Effective hole mass and band gap of crystals of space group Fm-3m, calculated values

Calculations with PBE in VASP supply the effective hole mass and band gap of the 12 crystals of space group Fm-3m shown below. It should be understood that the mean atomic mass follows from the formula and is not a calculated result. Some of these crystals exist only on paper, and calculations of this type do not indicate whether all of them can be produced.

| crystal | mean atomic mass (u) | hole mass (mₑ) | band gap (eV) |
|---|---|---|---|
| Sr2ZrSnO6 | 48.12 | 1.24 | 3.94 |
| Cs2CdFeSi6N6 | 42.91 | 0.89 | 1.71 |
| CsInCl3 | 70.82 | 0.75 | 1.59 |
| Sr2HfSnO6 | 56.84 | 1.21 | 3.76 |
| Sr2TiSnO6 | 43.78 | 1.13 | 3.04 |
| Cs2AgBiCl6 | 79.54 | 0.46 | 1.84 |
| K2CuBiCl6 | 56.34 | 0.50 | 0.93 |
| Cs3As | 118.41 | 0.80 | 0.52 |
| CsTlCl3 | 88.73 | 0.65 | 1.03 |
| HfTiSn2O6 | 55.98 | 0.38 | 1.82 |
| YTl2AuCl6 | 90.73 | 0.85 | 2.06 |
| TaPb2AsO6 | 76.63 | 0.32 | 0.90 |

The largest effective hole mass in the table belongs to Sr2ZrSnO6 (1.24 mₑ). The smallest is that of TaPb2AsO6 (0.32 mₑ). In general, a larger band gap is accompanied by a larger effective hole mass, though the relation is not strict. The tendency does not hold for HfTiSn2O6 and Cs3As. With a band gap of 1.82 eV, HfTiSn2O6 lies above Cs3As at 0.52 eV, yet the effective hole mass of HfTiSn2O6 is smaller, with 0.38 mₑ against 0.80 mₑ.